# Calculated elastic constant C12, maximum zone-centre phonon frequency without LO shift and volume per atom of crystals that contain potassium

We calculated the elastic constant C12, maximum zone-centre phonon frequency without LO shift and volume per atom of 12 crystals that contain potassium with MACE-MPA-0 as implemented in MACE, and the values are collected in the table.

| crystal | structure | C12 (GPa) | max. phonon at Γ, no LO shift (cm⁻¹) | volume per atom (Å³) |
|---|---|---|---|---|
| KPbAs | P6_3/mmc | 44.8 | 111.1 | 35.839 |
| KSe3Cl | R3m | 49.5 | 295.4 | 31.981 |
| K3PCl6 | Fm-3m | 6.2 | 280.0 | 31.184 |
| KAg3O2 | P-3m1 | 23.9 | 507.9 | 23.491 |
| K3PtO2 | P4_2/mnm | 36.7 | 535.6 | 22.872 |
| KZn4AsO3 | P-6m2 | 61.2 | 543.7 | 17.257 |
| KZn4PO3 | P-6m2 | 69.5 | 542.7 | 16.433 |
| K2NbBiO6 | Fm-3m | 45.9 | 745.9 | 14.399 |
| KYHf2O6 | Fm-3m | 78.0 | 861.2 | 13.837 |
| KScNb2O6 | P4/mmm | 106.6 | 706.7 | 13.006 |
| KGaO2 | R-3m | 87.7 | 526.2 | 12.548 |
| K2NbVO6 | Fm-3m | 84.0 | 824.5 | 12.360 |

Of the crystals in the table, KScNb2O6 had the highest elastic constant C12 (106.6 GPa) and K3PCl6 the lowest elastic constant C12 (6.2 GPa). Crystals with a higher elastic constant C12 generally had a smaller volume per atom, although the trend was not strict. For KSe3Cl and K3PtO2, the relation was reversed: KSe3Cl had the higher elastic constant C12 (49.5 GPa, compared with 36.7 GPa), yet its volume per atom (31.981 Å³) was larger than that of K3PtO2 (22.872 Å³). Averaged over the 9 crystals that contain oxygen, the elastic constant C12 was 65.9 GPa, whereas the average over the rest was 33.5 GPa.